Crystals that contain molybdenum: computed mean nearest-neighbour distance, density of states near the Fermi level and Poisson's ratio

Using the unnamed code with HSE06, the mean nearest-neighbour distance, density of states near the Fermi level and Poisson's ratio were calculated for 10 crystals that contain molybdenum, and the table below gives the values.

\begin{tabular}{lrrrr}
\hline
crystal & structure & mean nearest-neighbour distance (Å) & DOS within 0.2 eV of the Fermi level (states/eV per atom) & Poisson's ratio \\
\hline
VMo2N3 & R32 & 2.11 & 0.394 & 0.253 \\
Al2W3Mo3 & R32 & 2.54 & 0.360 & 0.263 \\
TaW2Mo3 & P4/mmm & 2.73 & 0.380 & 0.293 \\
TaMo7 & P4/mmm & 2.72 & 0.449 & 0.293 \\
Cu2Mo & P6/mmm & 2.46 & 0.679 & 0.309 \\
CoMo2 & I4/mcm & 2.47 & 0.736 & 0.314 \\
NiMo3 & Pm-3n & 2.49 & 0.759 & 0.318 \\
Ti2AlMo & P4/mmm & 2.72 & 0.423 & 0.322 \\
VMoSi2C4 & P3m1 & 1.90 & 0.291 & 0.360 \\
VMo & CsCl type & 2.63 & 0.550 & 0.417 \\
\hline
\end{tabular}

Comparing density of states near the Fermi level with Poisson's ratio across the table reveals no clear pattern.